For 17 crystals of the Cu3Au type, the Fermi velocity and net spin moment per atom were calculated with r2SCAN using VASP. The results are given in the table below. Prior to these calculations, the structures were relaxed with PBEsol.

| crystal | mean Fermi velocity (×10⁵ m/s) | net moment per atom (μB) |
|---|---|---|
| Fe3Ni | 3.054 | 2.167 |
| Fe3Ge | 4.825 | 1.887 |
| Mn3Ge | 1.791 | 1.789 |
| Co3Ni | 3.665 | 1.543 |
| MnPd3 | 4.244 | 1.221 |
| MnPt3 | 4.916 | 1.147 |
| FePd3 | 3.934 | 1.102 |
| Ce3Tl | 1.538 | 0.999 |
| Ce3In | 1.587 | 0.981 |
| Fe3W | 3.581 | 0.966 |
| Ce3Sn | 2.013 | 0.957 |
| MnZn3 | 6.673 | 0.773 |
| ErGa3 | 1.709 | 0.678 |
| CoAu3 | 7.560 | 0.506 |
| CoCu3 | 5.031 | 0.418 |
| Co3Mo | 3.033 | 0.283 |
| GaNi3 | 3.101 | 0.231 |

With 2.167 μB, Fe3Ni showed the largest net spin moment per atom of all entries. At the other end, the net spin moment per atom of GaNi3 was 0.231 μB. In this set of crystals, the Fermi velocity varied without any apparent dependence on the net spin moment per atom. Averaged over the 4 crystals that contain iron, the net spin moment per atom was 1.530 μB, whereas the average over the rest was 0.887 μB.